Computed mean nearest-neighbour distance, band gap and surface energy of films that contain gallium

Calculated mean nearest-neighbour distance, band gap and surface energy are given here for 9 films that contain gallium. The method is r2SCAN, and the program is VASP 6.6.1.

```
crystal           crystal structure    film  mean nearest-neighbour distance (Å)  band gap (eV)  surface energy (J/m²)
Ti3Al2Ga(100)                  C2/m  12.6 Å                                 2.77            0.0                   2.27
LaGa3Cu(100)                   I4mm   6.4 Å                                 2.61            0.0                   1.18
Ga2Cu(001)                   P4/mmm   5.8 Å                                 2.62            0.0                   1.04
GaBP2(11-20)                    R3m   5.3 Å                                 2.03            0.0                   0.93
GaAlAs2(11-20)                  R3m   6.1 Å                                 2.44            0.6                   0.84
GaSb(110)               zinc blende   8.8 Å                                 2.64            0.8                   0.56
Ga2In3As5(11-20)                R3m   8.4 Å                                 2.51            1.3                   0.56
Al2GaBi3(010)                  Imm2   6.7 Å                                 2.75            0.0                   0.51
Al2Ga3Sb5(100)                 Imm2   4.3 Å                                 2.61            1.4                   0.50
```

The surface energy ranges from 0.50 J/m² for Al2Ga3Sb5(100) to 2.27 J/m² for Ti3Al2Ga(100). The surface energy and the band gap tend to move in opposite directions in this table. The tendency fails for GaAlAs2(11-20) and Al2GaBi3(010). The surface energy is 0.84 J/m² for GaAlAs2(11-20) and 0.51 J/m² for Al2GaBi3(010). The band gap is 0.6 eV for GaAlAs2(11-20) and 0.0 eV for Al2GaBi3(010), so that of GaAlAs2(11-20) is larger.